**Calculated volume per atom and density for crystals of space group R-3 that contain oxygen**

For 10 crystals of space group R-3 that contain oxygen, the volume per atom and density were calculated with MACE-MPA-0 in MACE 0.3.16. The results are listed in the table below. Unlike the calculated properties, the mean atomic mass requires nothing beyond the formula. Such calculations leave open whether all these crystals can be made. Several of them exist only on paper.

| crystal | volume per atom (Å³) | mean atomic mass (u) | density (g/cm³) |
|---|---|---|---|
| Li2MgC2O6 | 9.6 | 14.4 | 2.5 |
| MgSnB2O6 | 9.9 | 26.1 | 4.4 |
| BaTiB2O6 | 12.4 | 30.3 | 4.0 |
| TiZnO3 | 10.7 | 32.2 | 5.0 |
| RbSn2P3O12 | 14.1 | 33.8 | 4.0 |
| BaSnB2O6 | 13.4 | 37.4 | 4.6 |
| RbSn2As3O12 | 15.5 | 41.1 | 4.4 |
| RbSn2Sb3O12 | 17.4 | 48.9 | 4.7 |
| La4AlGa3O12 | 11.9 | 49.2 | 6.9 |
| BaSnO3 | 16.9 | 60.8 | 6.0 |

In most of the table, where the density is higher, the mean atomic mass is higher as well. TiZnO3 and RbSn2As3O12 run against this tendency. Although the density of TiZnO3 is higher, 5.0 g/cm³ as against 4.4 g/cm³, its mean atomic mass (32.2 u) is lower than that of RbSn2As3O12 (41.1 u). Compared with TiZnO3, RbSn2As3O12 has heavier atoms and nevertheless a lower density. This is explained by the volume per atom, which is 15.5 Å³ for RbSn2As3O12 and 10.7 Å³ for TiZnO3. In the ratio of mass to volume, the volume difference dominates.